Below are 6 crystals of space group R32 that contain tungsten. For each, lattice parameter a, elastic constant C44 and Young's modulus were calculated with PET-MAD-S 1.6, using UPET.

```
crystal   a (Å)  C44 (GPa)  Young's modulus (GPa)
Ru11W      4.70      124.6                  356.0
Zr3W3Sb2   7.49       78.7                  182.6
Hf3W3Sb2   7.46       89.4                  201.8
TaW2N3     5.01      127.1                  383.6
Ti3W3Sb2   7.22      105.2                  233.4
VW2N3      4.90      123.4                  389.6
```

A higher Young's modulus mostly goes with a smaller lattice parameter a. TaW2N3 does not follow this. Its Young's modulus is higher than that of Ru11W, 383.6 GPa against 356.0 GPa. Yet its lattice parameter a is larger: 5.01 Å against 4.70 Å. Going down the group, the lattice parameter a changes direction: Ti3W3Sb2 7.22 Å, Zr3W3Sb2 7.49 Å, Hf3W3Sb2 7.46 Å.